We start with 9 crystals of space group P-43m. Their elastic constant C44 and transverse speed of sound were calculated with PBE in VASP 6.6.1, and the table shows the results.

| crystal | C44 (GPa) | transverse speed of sound (km/s) |
|---|---|---|
| Ag4SO | 0.86 | 0.45 |
| SrLi3ScTe4 | 5.61 | 1.37 |
| SrLi3InTe4 | 7.01 | 1.43 |
| SrLi3GaTe4 | 7.87 | 1.53 |
| SrLi3AlTe4 | 8.19 | 1.59 |
| Cd4TeSe3 | 20.34 | 1.64 |
| Ga3AlAs4 | 51.16 | 2.94 |
| Sc3GaN4 | 68.94 | 3.47 |
| GaAl3N4 | 169.05 | 5.42 |

In this table the order by elastic constant C44 matches the order by transverse speed of sound exactly, crystal for crystal. If we separate out the 4 crystals that contain gallium, their elastic constant C44 averages 74.25 GPa, against 8.40 GPa for the others. The elastic constant C44 ranges from 0.86 GPa for Ag4SO up to 169.05 GPa for GaAl3N4.